The formation energy, density and mean nearest-neighbour distance tabulated here were calculated for 11 crystals of three elements. The calculations used SevenNet-l3i5 and were run in SevenNet. The column for mean atomic mass follows from each formula alone and is independent of the calculations.

| crystal | structure | mean atomic mass (u) | formation energy (eV/atom) | density (g/cm³) | mean nearest-neighbour distance (Å) |
|---|---|---|---|---|---|
| TiSi3O8 | Fmm2 | 22 | −2.8407 | 1.83 | 1.6388 |
| BaSO3 | Pnma | 43 | −2.1870 | 4.21 | 1.7921 |
| SrZrO3 | P4/mbm | 45 | −3.2257 | 5.22 | 2.2226 |
| FeCoNi | P2/m | 58 | −0.0371 | 8.47 | 2.4784 |
| In2PN | P-4m2 | 69 | 0.0337 | 5.60 | 2.3059 |
| Ru4Si3Ge | R3 | 70 | −0.5504 | 8.50 | 2.4056 |
| VNi2Sn | Heusler | 72 | −0.1363 | 8.63 | 2.6177 |
| HfCo4Mo | F-43m | 85 | −0.2377 | 11.03 | 2.5168 |
| SrAg2Ge2 | I4/mmm | 90 | −0.3495 | 6.70 | 2.7572 |
| CoAuAs2 | P-3m1 | 101 | −0.1540 | 9.86 | 2.4647 |
| Rh3Pb2Se2 | R-3m | 126 | −0.3243 | 10.09 | 2.5907 |

Crystals with a larger mean nearest-neighbour distance tend, on the whole, to have a higher mean atomic mass as well. One departure from the trend involves VNi2Sn and CoAuAs2. The mean nearest-neighbour distance is 2.6177 Å for VNi2Sn and 2.4647 Å for CoAuAs2, whereas the mean atomic mass is 72 u and 101 u respectively, so the mean atomic mass of VNi2Sn is lower despite its larger mean nearest-neighbour distance. Comparing VNi2Sn with Rh3Pb2Se2 shows that similar mean nearest-neighbour distances (2.6177 Å, 2.5907 Å) can coexist with quite different mean atomic masses (72 u, 126 u).